**Density of states near the Fermi level and work function, films with (001) faces**

17 films with (001) faces with their density of states near the Fermi level and work function, calculated with r2SCAN in the unnamed plane-wave code. Prior structure relaxation: PBE.

```
crystal            crystal structure                     film  DOS within 0.2 eV of the Fermi level (states/eV per atom)  work function (eV)
AlCu3(001)                      Pmmn                    9.1 Å                                                      0.318                4.58
Al2Cu2Pt(001)                      –  13 Å, Cu at the surface                                                      0.272                3.79
Al6Cu4Ag2Pt3(001)                  –  13 Å, Ag at the surface                                                      0.295                3.64
SrAg2Hg(001)                    Cmcm                   15.1 Å                                                      0.411                3.64
Al6Co(001)                      C2/m                    6.3 Å                                                      0.502                4.11
Cd2Ni3Sn2(001)                  C2/m                   14.7 Å                                                      0.646                4.24
Fe(001)                          bcc                    8.5 Å                                                      0.578                3.76
CoMo2S4(001)                    C2/m                   16.1 Å                                                      0.541                5.11
NiSi(001)                       Pnma                   11.2 Å                                                      0.378                4.52
ZrHfN2(001)                     Pmmn                   11.0 Å                                                      0.332                3.65
Mg2Cu3Au(001)                      –  13 Å, Mg at the surface                                                      0.343                3.67
Al5CoCu(001)                       –  13 Å, Cu at the surface                                                      0.386                4.52
NiPdSi2(001)                  P2_1/m                   11.9 Å                                                      0.407                4.64
TiSe(001)                          –   9 Å, Se at the surface                                                      1.015                3.95
Ta3SiGe5(001)                     C2                   20.3 Å                                                      0.438                4.51
Pd2SiGe(001)                    P2_1                   21.4 Å                                                      0.341                4.61
AlCu(001)                       C2/m                    4.3 Å                                                      0.400                4.58
```

SrAg2Hg(001) and NiPdSi2(001) have nearly the same density of states near the Fermi level (0.411 states/eV per atom, 0.407 states/eV per atom) but clearly different work function (3.64 eV, 4.64 eV). In this table, work function does not follow density of states near the Fermi level in any clear way. For the 4 crystals that contain silicon, the mean work function is 4.57 eV, compared with 4.10 eV for the rest.